Here we look at 6 crystals of two elements. Their net spin moment per atom, mean nearest-neighbour distance and Fermi velocity, given in the table, come from calculations with PBEsol carried out in Quantum ESPRESSO. The mean atomic mass is simply obtained from the formula of each crystal, not from the calculations.

| crystal | net moment per atom (μB) | mean atomic mass (u) | mean nearest-neighbour distance (Å) | mean Fermi velocity (×10⁵ m/s) |
|---|---|---|---|---|
| MnB (Cmcm) | 0.83 | 32.9 | 1.97 | 2.75 |
| CoAg (R-3m) | 0.87 | 83.4 | 2.67 | 3.28 |
| Co3Ag (P-6m2) | 1.25 | 71.2 | 2.45 | 2.85 |
| Fe3Co (Cmmm) | 2.29 | 56.6 | 2.42 | 3.50 |
| NiPt (WC type) | 0.55 | 126.9 | 2.60 | 2.47 |
| CoNi (Pmmn) | 1.19 | 58.8 | 2.44 | 2.86 |

- Of all the crystals in the table, CoAg has the largest mean nearest-neighbour distance, 2.67 Å, and MnB the smallest, 1.97 Å.
- Broadly speaking, the crystals with a larger mean nearest-neighbour distance are also those with a higher mean atomic mass, though the link is a tendency rather than a rule.
- A case that runs against it is CoAg, whose mean nearest-neighbour distance of 2.67 Å exceeds the 2.60 Å of NiPt, while its mean atomic mass of 83.4 u is lower than the value for NiPt, 126.9 u.